# How crystals of space group Amm2 differ in density and Poisson's ratio

Collected below are 9 crystals of space group Amm2 and their density and Poisson's ratio, each value the result of a PET-OMAD-S calculation in UPET.

```
crystal,density (g/cm³),Poisson's ratio
Ca2GaIn,4.1,0.2287
TiTaAl4,6.0,0.2482
Nb6BC3,8.4,0.2651
Al2InBSb2As2,4.9,0.2809
Al2In2SbAs3,4.9,0.2908
Sr3Ca3ZnAu2Hg,5.8,0.3029
Mo6BC3,9.5,0.3379
Y3Mg3Ag2Hg,6.1,0.3387
MoPN3,4.2,0.3592
```

Knowing the Poisson's ratio of a crystal here says little about its density. Split the table in two. The 3 crystals that contain indium average 0.2668 in Poisson's ratio, the remainder 0.3087. In Poisson's ratio, Mo6BC3 and Y3Mg3Ag2Hg hardly differ (0.3379 and 0.3387), yet the density of Mo6BC3 is 9.5 g/cm³ while that of Y3Mg3Ag2Hg is 6.1 g/cm³. Looking at Poisson's ratio alone, MoPN3 leads with 0.3592, and Ca2GaIn trails with 0.2287.